# Surface energy, ionisation energy and minimum direct gap for a set of films that contain selenium

Values of surface energy, ionisation energy and minimum direct gap were computed with PBEsol in VASP for 12 films that contain selenium. They are listed below.

```
crystal,crystal structure,film,surface energy (J/m²),ionisation energy (eV),minimum direct gap (eV)
Pb3TeSeS(100),I4mm,8.7 Å,0.24,4.647,0.829
Cd3TeSeS(11-20),P3m1,8.7 Å,0.27,5.575,1.390
Mg2ZnSe2S(100),Cmc2_1,6.2 Å,0.54,5.841,2.588
KVSe2(001),C2/c,7.8 Å,0.75,4.053,0.313
MgCd2Te2Se(11-20),P3m1,8.9 Å,0.29,5.547,1.742
Cd5Te3Se2(100),I-4m2,4.5 Å,0.25,5.410,1.746
Pb2SeS(110),P4mm,15.3 Å,0.27,4.380,0.572
In2CuAgTe2Se2(100),C2,15.2 Å,0.54,4.950,0.775
Zn2TeSe(100),Pmn2_1,8.3 Å,0.29,5.570,2.092
ZnCd2Te2Se(11-20),P3m1,4.4 Å,0.25,5.495,2.013
InTlSe2(101),I4/mcm,7.8 Å,0.47,4.957,1.545
Mg4TeSeS2(11-20),P3m1,8.4 Å,0.41,5.803,2.454
```

The highest surface energy in the table is that of KVSe2(001), 0.75 J/m², and the lowest is that of Pb3TeSeS(100), 0.24 J/m². No clear relation between the surface energy and the minimum direct gap can be seen in this table.